**Table of elastic constant C12 and mean nearest-neighbour distance for crystals with the zinc-blende structure**

This section reports the elastic constant C12 and mean nearest-neighbour distance of 14 crystals with the zinc-blende structure. The values were calculated with the unnamed code, using r2SCAN.

| crystal | C12 (GPa) | mean nearest-neighbour distance (Å) |
|---|---|---|
| InAs | 44.70 | 2.64 |
| TaGe | 89.88 | 2.52 |
| SiC | 134.21 | 1.89 |
| CuS | 87.06 | 2.24 |
| InBi | 28.90 | 2.93 |
| CuSe | 73.80 | 2.36 |
| TiC | 155.62 | 2.04 |
| PbS | 37.83 | 2.86 |
| CuBr | 45.42 | 2.45 |
| GaAs | 49.91 | 2.45 |
| AlN | 161.57 | 1.89 |
| NbC | 170.96 | 2.09 |
| CuO | 154.85 | 1.93 |
| CuCl | 53.35 | 2.32 |

Of the crystals listed, NbC has the highest elastic constant C12, 170.96 GPa, and InBi has the lowest elastic constant C12, 28.90 GPa. In general, the mean nearest-neighbour distance is smaller where the elastic constant C12 is higher. A counterexample is NbC, whose elastic constant C12 (170.96 GPa) is higher than that of SiC (134.21 GPa) but whose mean nearest-neighbour distance (2.09 Å) is larger than the value for SiC (1.89 Å). A mean elastic constant C12 of 153.60 GPa is obtained for the 3 crystals that contain carbon, compared with 75.21 GPa for the others. Descending the group for the exchanged element (CuO 154.85 GPa, CuS 87.06 GPa, CuSe 73.80 GPa), each step lowers the elastic constant C12.